Computed minimum direct gap and electron affinity of some films with (11-20) faces

Using GPAW 26.7.0, the minimum direct gap and electron affinity of 9 films with (11-20) faces were calculated with HSE06@PBE. The results are set out in the table below. The geometries were not relaxed with the method used here but beforehand with PBEsol.

| crystal | crystal structure | film | minimum direct gap (eV) | electron affinity (eV) |
|---|---|---|---|---|
| MgO(11-20) | P6_3/mmc | 5.2 Å | 4.55 | 2.08 |
| GaAlN2(11-20) | R3m | 4.7 Å | 2.66 | 3.62 |
| Zn2PI(11-20) | R3m | 6.0 Å | 2.92 | 3.33 |
| ZnCdHgS3(11-20) | P3m1 | 4.0 Å | 2.91 | 3.67 |
| Na2HCl(11-20) | R-3m | 7.4 Å | 4.30 | 1.31 |
| ZnTe(11-20) | wurtzite | 8.6 Å | 2.98 | 2.85 |
| Cd2PI(11-20) | P3m1 | 8.7 Å | 2.11 | 3.62 |
| Ag2IBr(11-20) | R3m | 6.7 Å | 2.99 | 3.58 |
| Ge2TeS(11-20) | R3m | 10.0 Å | 1.03 | 3.96 |

By and large, the minimum direct gap falls as the electron affinity rises in this table, so that a larger electron affinity usually means a smaller minimum direct gap. An exception is ZnCdHgS3(11-20): its electron affinity is larger than that of Cd2PI(11-20) (3.67 eV against 3.62 eV), yet its minimum direct gap is larger (2.91 eV against 2.11 eV). Looking down the column for minimum direct gap, we find the largest value for MgO(11-20) (4.55 eV) and the smallest for Ge2TeS(11-20) (1.03 eV).